# Crystals of space group P3m1 that contain sulfur: minimum direct gap and lattice parameter a

Given below are minimum direct gap and lattice parameter a of 7 crystals of space group P3m1 that contain sulfur, as calculated with optB88-vdW+U using VASP 6.6.1. Mean atomic masses are taken from the formulas, not from the calculations.

| crystal | minimum direct gap (eV) | mean atomic mass (u) | a (Å) |
|---|---|---|---|
| Zn3CdSeS3 | 1.546 | 60 | 3.9281 |
| Zn3HgSeS3 | 0.853 | 71 | 3.9330 |
| Zn2Cd2Te2SeS | 0.592 | 90 | 4.3033 |
| MgZn3SeS3 | 1.957 | 49 | 3.8945 |
| Zn2Be2Te2SeS | 1.109 | 64 | 3.9496 |
| Zn3TeS2 | 0.349 | 65 | 3.9943 |
| Zn2Pb2Te2SeS | 1.260 | 114 | 4.3732 |

A higher mean atomic mass mostly goes with a larger lattice parameter a here. Against this trend, the lattice parameter a of Zn3HgSeS3 (3.9330 Å) is smaller than that of Zn2Be2Te2SeS (3.9496 Å), even though the mean atomic mass of Zn3HgSeS3 (71 u) is higher than that of Zn2Be2Te2SeS (64 u). A mean lattice parameter a of 4.1551 Å is found for the 4 crystals that contain tellurium, against 3.9185 Å for the rest.